### Crystals of four elements and their calculated minimum direct gap and mean nearest-neighbour distance

For 9 crystals of four elements, the minimum direct gap and mean nearest-neighbour distance listed in the table are results of calculations carried out with VASP at the PBE level.

| crystal | structure | minimum direct gap (eV) | mean nearest-neighbour distance (Å) |
|---|---|---|---|
| Ga2B2PN3 | Cm | 1.0 | 1.71 |
| LaLuNb2O8 | C2 | 3.8 | 1.97 |
| ZnCdGe2O4 | Pm | 0.9 | 2.01 |
| Al4In3As3P4 | R3m | 0.8 | 2.47 |
| AlIn3AsP3 | Pm | 0.8 | 2.49 |
| SrMg2Sn2S5 | I4/mmm | 0.3 | 2.64 |
| Mg2Hg2Te3Se | Cm | 0.3 | 2.76 |
| Sr6BiAsN2 | Fm-3m | 0.4 | 2.81 |
| Tl2CdGeTe4 | I-42m | 0.5 | 2.91 |

At one end of the range of mean nearest-neighbour distances stands Tl2CdGeTe4 with 2.91 Å, at the other Ga2B2PN3 with 1.71 Å. On the whole, the minimum direct gap and the mean nearest-neighbour distance move in opposite directions: where the minimum direct gap is larger, the mean nearest-neighbour distance is usually smaller. A counterexample is provided by Tl2CdGeTe4, whose minimum direct gap is larger than that of SrMg2Sn2S5 (0.5 eV against 0.3 eV) while its mean nearest-neighbour distance is larger (2.91 Å against 2.64 Å).